### Table of density, mean nearest-neighbour distance and effective hole mass, crystals that contain magnesium

Below are density, mean nearest-neighbour distance and effective hole mass of 10 crystals that contain magnesium. The values come from PBE calculations run in Quantum ESPRESSO 7.5.

| crystal | structure | density (g/cm³) | mean nearest-neighbour distance (Å) | hole mass (mₑ) |
|---|---|---|---|---|
| MgZnSiGeO6 | R3 | 4.888 | 1.865 | 2.9 |
| Ba3Mg2CdB3O9F3 | R3 | 4.412 | 1.770 | 2.8 |
| Mg3ZnO4 | Imm2 | 3.660 | 2.023 | 2.0 |
| RbMgScN2 | P-4m2 | 2.960 | 2.343 | 1.6 |
| MgHfAl2O6 | Imm2 | 5.968 | 1.922 | 1.3 |
| MgH2 | Pbcn | 1.447 | 1.918 | 1.2 |
| MgZn2TeS2 | Imm2 | 3.973 | 2.452 | 0.6 |
| Mg3HgS4 | P3m1 | 3.472 | 2.485 | 0.5 |
| SrMg2As2 | P-3m1 | 3.730 | 2.800 | 0.2 |
| CaMg2Sb2 | P-3m1 | 3.831 | 2.948 | 0.2 |

Effective hole mass and mean nearest-neighbour distance tend to move in opposite directions: where effective hole mass is larger, mean nearest-neighbour distance is usually smaller. Compare Mg3ZnO4 and MgH2: effective hole mass is 2.0 mₑ and 1.2 mₑ, mean nearest-neighbour distance is 2.023 Å and 1.918 Å. So Mg3ZnO4 has the larger effective hole mass but the larger mean nearest-neighbour distance.